Calculated density and elastic constant C13 of crystals of two elements

Using SevenNet-0 in SevenNet, we obtained the density and elastic constant C13 of 10 crystals of two elements. The table shows them.

| crystal | structure | density (g/cm³) | C13 (GPa) |
|---|---|---|---|
| Si9Sn | I-4 | 2.87 | 58.3 |
| Al4Co | R-3m | 3.70 | 77.0 |
| LaY | P3m1 | 5.42 | 26.9 |
| BaGa5 | P6/mmm | 5.78 | 30.6 |
| PdSi2 | I4/mcm | 6.02 | 67.4 |
| WO3 | P4/nmm | 6.66 | 104.7 |
| Hf2V | P-6m2 | 11.56 | 79.6 |
| Ta6In5 | P6_3/mmc | 12.22 | 94.2 |
| Nb7Pt6 | R-3m | 13.55 | 168.1 |
| TaPd | P4/nmm | 14.23 | 180.2 |

The elastic constant C13 largely follows the density. Crystals with a higher density mostly show a higher elastic constant C13. LaY and Si9Sn go against this trend. The density of LaY is higher (5.42 g/cm³ against 2.87 g/cm³). Yet its elastic constant C13 is lower: 26.9 GPa against 58.3 GPa. TaPd has the highest density, 14.23 g/cm³. Si9Sn has the lowest density, 2.87 g/cm³.